## Survey of mean nearest-neighbour distance, shear modulus and bulk modulus across crystals that contain gold

We consider 9 crystals that contain gold. Their mean nearest-neighbour distance, shear modulus and bulk modulus were computed in SevenNet 0.13.0 at the SevenNet-0 level and are listed below. The mean atomic mass in the table was not computed. It is fixed by the chemical formula.

```
crystal    structure  mean nearest-neighbour distance (Å)  mean atomic mass (u)  shear modulus (GPa)  bulk modulus (GPa)
Hf3Au4           R-3                               2.7892                189.05                18.72                 153
AgAu2Sn3        R-3c                               2.8885                142.99                 5.86                  69
In7Au4Sb         R3m                               2.8865                142.78                 6.01                  47
CoCuAu2         C2/m                               2.6756                129.10                17.53                 138
Li2Au3Sn        C2/m                               2.7858                120.58                10.94                  57
AlAu            R-3m                               2.6924                111.98                15.86                 117
Co2Au         I4/mmm                               2.5135                104.95                45.53                 121
Al5Cu3Au2       C2/m                               2.5103                 71.95                22.34                 119
ScFeAu2O4       C2/m                               2.0748                 69.84                32.16                 133
```

Among these crystals, the mean nearest-neighbour distance of AgAu2Sn3 is largest, namely 2.8885 Å. That of ScFeAu2O4 is smallest, namely 2.0748 Å. Crystals with a higher mean atomic mass tend to have a larger mean nearest-neighbour distance as well. The rule is not strict. Compare Hf3Au4 and AgAu2Sn3. The mean atomic mass of Hf3Au4 is higher, at 189.05 u against 142.99 u. Yet its mean nearest-neighbour distance is smaller: 2.7892 Å against 2.8885 Å.